The maximum gap near the Fermi level and distance to the site's neighbours of point defects in crystals that contain sulfur

Listed below are the maximum gap near the Fermi level and distance to the site's neighbours of 11 point defects in crystals that contain sulfur, as calculated in the unnamed plane-wave code with PBEsol.

```
crystal  crystal structure                                                                defect  max. gap near the Fermi level (eV)  mean distance to neighbours (Å)
Cd3Se2S                 Cm                                                              12.5% Br                                0.63                            2.851
Al2SeS                   –                                     Bi-doped, sheet, cell of 32 atoms                                1.13                            2.778
GeS2                 I-42d                                            Te-doped, cell of 48 atoms                                1.77                            2.544
Cu2SiS3             Cmc2_1                                            Cd-doped, cell of 36 atoms                                0.56                            2.504
ZnCdSeS               Pmm2  Mn-doped, +0.75% biaxial strain in the (100) plane, cell of 32 atoms                                0.69                            2.441
SiS2                     –                                                       4.17% Ga, sheet                                1.16                            2.416
CuSbS2                Pnma                                            Mn-doped, cell of 32 atoms                                0.22                            2.320
PtS               P4_2/mmc                                            Pd-doped, cell of 32 atoms                                0.43                            2.312
SnS2              I4_1/amd                                            Fe-doped, cell of 24 atoms                                0.36                            2.297
CaHgSO              P6_3mc   Y-doped, +1.6% biaxial strain in the (0001) plane, cell of 32 atoms                                0.69                            2.202
CuCSN                  R3m                                            Se-doped, cell of 32 atoms                                2.04                            1.815
```

Of the crystals in the table, Cd3Se2S with 12.5% Br has the largest distance to the site's neighbours (2.851 Å) and Se-doped CuCSN the smallest (1.815 Å). No clear connection between the maximum gap near the Fermi level and the distance to the site's neighbours can be discerned in these data.